## Mean nearest-neighbour distance and surface energy across a set of films with (10-10) faces

Below, 10 films with (10-10) faces are compared by their mean nearest-neighbour distance and surface energy, each calculated with SevenNet-0 as implemented in SevenNet 0.13.0.

```
crystal             crystal structure    film  mean nearest-neighbour distance (Å)  surface energy (J/m²)
ZrReSi(10-10)                   P-62m  12.0 Å                                 2.58                  2.497
Al6Co2NiRu3(10-10)              P-3m1  10.7 Å                                 2.45                  2.446
Sc2InN3(10-10)                  P-3m1   5.6 Å                                 2.03                  2.130
Zr2HfN3(10-10)                  P-3m1   8.3 Å                                 2.17                  2.014
HfN(10-10)                  NiAs type  10.8 Å                                 2.24                  1.943
In3Ni2(10-10)                   P-3m1   7.5 Å                                 2.58                  0.925
AgAu(10-10)                      R-3m   6.8 Å                                 2.82                  0.811
ScGa2InO6(10-10)                P-3m1   5.7 Å                                 1.96                  0.728
Ca2PbF6(10-10)                  P-3m1   7.0 Å                                 2.26                  0.546
Li5Mg(10-10)                    P-62m   9.1 Å                                 2.95                  0.372
```

We find no consistent pattern linking the mean nearest-neighbour distance to the surface energy in this table.